# Computed values of band gap, effective electron mass and effective hole mass for crystals that contain scandium

The following table holds calculated band gap, effective electron mass and effective hole mass for 7 crystals that contain scandium. The calculations used r2SCAN and were run in VASP 6.6.1. The structures entering these calculations are those obtained earlier by relaxation with PBEsol. Only the mean atomic mass comes from the formula. It is not an outcome of the calculations.

<table>
<tr><th>crystal</th><th>band gap (eV)</th><th>electron mass (mₑ)</th><th>hole mass (mₑ)</th><th>mean atomic mass (u)</th></tr>
<tr><td>GdScO3 (Pnma)</td><td>4.436</td><td>2.177</td><td>1.0</td><td>50</td></tr>
<tr><td>LaScO3 (P3m1)</td><td>4.012</td><td>1.012</td><td>2.0</td><td>46</td></tr>
<tr><td>LaYSc2O6 (P4/mmm)</td><td>3.029</td><td>0.607</td><td>0.7</td><td>41</td></tr>
<tr><td>Sc3InN4 (C2/m)</td><td>1.076</td><td>0.378</td><td>0.4</td><td>38</td></tr>
<tr><td>Sc5GaN6 (P-6m2)</td><td>1.375</td><td>0.550</td><td>0.3</td><td>32</td></tr>
<tr><td>Sc2AlGaO6 (P-6m2)</td><td>3.839</td><td>0.583</td><td>1.2</td><td>28</td></tr>
<tr><td>MgSc2O4 (spinel)</td><td>4.497</td><td>0.899</td><td>1.2</td><td>25</td></tr>
</table>

No crystal here exceeds MgSc2O4 in band gap, and none falls below Sc3InN4. As a tendency, the band gap is larger in those crystals whose effective electron mass is larger. The tendency does not hold for GdScO3 and MgSc2O4. Although GdScO3 has a larger effective electron mass (2.177 mₑ, compared with 0.899 mₑ), its band gap is smaller: 4.436 eV against 4.497 eV.